The minimum optical phonon frequency and Poisson's ratio of crystals of space group R3m that contain nitrogen

The table below gives the minimum optical phonon frequency and Poisson's ratio of 10 crystals of space group R3m that contain nitrogen, calculated with PET-OMat-S in UPET.

\begin{tabular}{lrr}
\hline
crystal & min. optical phonon at Γ (cm⁻¹) & Poisson's ratio \\
\hline
GaBN2 & 261 & 0.273 \\
TiWCN & 156 & 0.300 \\
ZrCrCN & 151 & 0.257 \\
YGaN2 & 105 & 0.371 \\
NaTiNCl & 103 & 0.267 \\
Y2Sc2InN5 & 82 & 0.238 \\
YSc3GaN5 & 64 & 0.290 \\
Hf6TaC4N3 & 60 & 0.232 \\
Ga4Sb2PN & 44 & 0.405 \\
Y5Ga2N7 & 34 & 0.360 \\
\hline
\end{tabular}

- The minimum optical phonon frequency and the Poisson's ratio of these crystals do not follow each other in any clear way.
- Take YGaN2 and NaTiNCl. Their minimum optical phonon frequencies are close, 105 cm⁻¹ and 103 cm⁻¹, while their Poisson's ratios are clearly apart, 0.371 and 0.267.
- The highest Poisson's ratio in the table belongs to Ga4Sb2PN, at 0.405, and the lowest to Hf6TaC4N3, at 0.232.